I computed the formation energy and mean nearest-neighbour distance for 13 crystals that contain rhenium with PBE+D3(BJ), using VASP 6.6.1, and collect the results in the following table. The column of mean atomic mass needs no calculation, since the formula determines it. Some of these crystals exist only on paper, and calculations like mine do not show which of them can be made.

```
crystal      structure  mean atomic mass (u)  formation energy (eV/atom)  mean nearest-neighbour distance (Å)
NbV2ReS8          P3m1                  53.1                     -0.8842                                2.384
ReWMoS6             Cm                  73.2                     -0.7745                                2.397
Re2W2SeS7           Pm                  87.0                     -0.6273                                2.401
Re2Mo2SeS7        P3m1                  72.3                     -0.6574                                2.408
Re2W2SeS7         P3m1                  87.0                     -0.6295                                2.410
Re2TeS3           Imm2                  99.4                     -0.2793                                2.440
ReW3Se4S4          R3m                  98.5                     -0.6162                                2.445
ReW3Se4S4         P3m1                  98.5                     -0.6123                                2.447
Nb2Re2Se3S5       P3m1                  79.6                     -0.6735                                2.457
Re4Se5S3          P3m1                 103.0                     -0.2117                                2.461
Re4TeSe5S2        P3m1                 111.0                     -0.1298                                2.498
ReMoP2Cl2        P-6m2                  69.2                      0.1827                                2.501
ReMoTe2S2         P3m1                 100.2                     -0.3432                                2.506
```

In this table ReMoTe2S2 has the largest mean nearest-neighbour distance, 2.506 Å, and NbV2ReS8 the smallest, 2.384 Å. Crystals with a higher formation energy mostly have a larger mean nearest-neighbour distance as well. The tendency does not hold for Re2W2SeS7 (Pm) and Nb2Re2Se3S5: although the formation energy of Re2W2SeS7 (Pm) (-0.6273 eV/atom) is higher than that of Nb2Re2Se3S5 (-0.6735 eV/atom), the mean nearest-neighbour distance of Re2W2SeS7 (Pm) (2.401 Å) is smaller than that of Nb2Re2Se3S5 (2.457 Å).